This table brings together 10 crystals that contain indium and reports their formation energy and minimum direct gap, which we compute with r2SCAN+D3(BJ) in the unnamed plane-wave code. Unlike the other columns, the mean atomic mass needs no calculation, since the formula fixes it.

\begin{tabular}{lrrrr}
\hline
crystal & structure & formation energy (eV/atom) & minimum direct gap (eV) & mean atomic mass (u) \\
\hline
In2GeTe & I-42d & -0.2258 & 0.25 & 107.5 \\
ScAl2InN4 & P3m1 & -1.2476 & 1.99 & 33.7 \\
ScInN2 & R-3m & -1.1084 & 3.11 & 46.9 \\
GaInSe2 & R3m & -0.6455 & 0.91 & 85.6 \\
ScInTe3 & P3m1 & -0.7212 & 0.83 & 108.5 \\
AlInCu2S4 & P-3m1 & -0.6953 & 1.53 & 49.6 \\
ScInN2 & Pmn2\_1 & -1.0151 & 1.97 & 46.9 \\
YInO3 & R32 & -2.8466 & 3.46 & 50.3 \\
In3TeSeS & Cm & -0.6037 & 0.91 & 97.2 \\
GaInTeSe & P-6m2 & -0.5418 & 0.73 & 97.8 \\
\hline
\end{tabular}

In2GeTe has the highest formation energy in the table, -0.2258 eV/atom, and YInO3 the lowest, -2.8466 eV/atom. A larger minimum direct gap usually goes with a lower formation energy, although the trend is not strict. GaInSe2 and ScInTe3 run against this trend: GaInSe2 has the larger minimum direct gap (0.91 eV against 0.83 eV), yet its formation energy is higher, -0.6455 eV/atom against -0.7212 eV/atom. The 4 crystals that contain tellurium have a mean formation energy of -0.5231 eV/atom, the others one of -1.2597 eV/atom.